## Calculated maximum atomic spin moment and maximum gap near the Fermi level of point defects in crystals that contain silicon

Below are 6 point defects in crystals that contain silicon with their maximum atomic spin moment and maximum gap near the Fermi level, each calculated with vdW-DF-cx using SIESTA. The crystal structures come from an earlier relaxation with a different method, PBE.

```
crystal    crystal structure                                      defect  max. spin moment of an atom (μB)  max. gap near the Fermi level (eV)
Si2GeN4                I-42d                                    12.5% In                              0.15                               2.503
HfSi3O8                   P2  Si vacancy (site 3 of 3), cell of 23 atoms                              0.52                               4.332
HfTiSi2O8              I-4m2                   P-doped, cell of 36 atoms                              0.66                               0.944
Si3Ge3N8                 P-6                   C-doped, cell of 28 atoms                              0.69                               1.571
Hf2SiGeO8                I-4  Hf vacancy (site 1 of 2), cell of 23 atoms                              0.74                               3.531
SiGe5N8                   Pm  Ge vacancy (site 4 of 5), cell of 41 atoms                              0.83                               1.713
```

The maximum gap near the Fermi level and the maximum atomic spin moment show no clear relation in this table. The maximum atomic spin moment ranges from 0.15 μB for Si2GeN4 with 12.5% In to 0.83 μB for the Ge vacancy in SiGe5N8.